## Computed band gap and volume per atom for crystals of space group Cm

For 15 crystals of space group Cm, the band gap and volume per atom were calculated with PBE using Quantum ESPRESSO 7.5 and are given below. The mean atomic mass is derived from the composition and does not depend on the calculations. PBE usually gives volumes slightly larger than measured, and so densities slightly too low.

| crystal | band gap (eV) | volume per atom (Å³) | mean atomic mass (u) |
|---|---|---|---|
| LiCNO | 4.821 | 11.36 | 12 |
| Sc3CoBC3 | 0.000 | 11.51 | 30 |
| YSc2Al2N5 | 0.617 | 11.10 | 30 |
| Mg3CdO4 | 1.801 | 13.34 | 31 |
| HfTi3O8 | 2.336 | 12.37 | 38 |
| CdSiO3 | 0.000 | 12.56 | 38 |
| CoNi2PtSi8 | 0.000 | 13.92 | 50 |
| In2B2SbN3 | 0.000 | 16.41 | 52 |
| Zn3Al2GaTl3O12 | 0.679 | 12.39 | 54 |
| Lu2AlGaO6 | 3.476 | 11.89 | 54 |
| AlIn5P2N4 | 0.000 | 17.86 | 60 |
| Zr3Hf2MoN6 | 0.000 | 11.61 | 68 |
| Al2Ni3Sb2 | 0.000 | 16.28 | 68 |
| ZnCd2Se2S | 0.763 | 26.30 | 80 |
| W3Si4Ge2 | 0.000 | 14.25 | 90 |

The volume per atom ranges from 11.10 Å³ for YSc2Al2N5 to 26.30 Å³ for ZnCd2Se2S. The volume per atom and the mean atomic mass tend to rise together: a larger volume per atom usually comes with a higher mean atomic mass. CoNi2PtSi8 does not follow this tendency: its volume per atom is larger than that of Zr3Hf2MoN6 (13.92 Å³ compared with 11.61 Å³), yet its mean atomic mass is lower (50 u compared with 68 u). Lu2AlGaO6 and Mg3CdO4 form another exception. Although Mg3CdO4 has the larger volume per atom of the two, at 13.34 Å³ compared with 11.89 Å³, its mean atomic mass of 31 u is lower than the 54 u of Lu2AlGaO6. The mean volume per atom is 17.40 Å³ for the 3 crystals that contain cadmium and 13.41 Å³ for all others.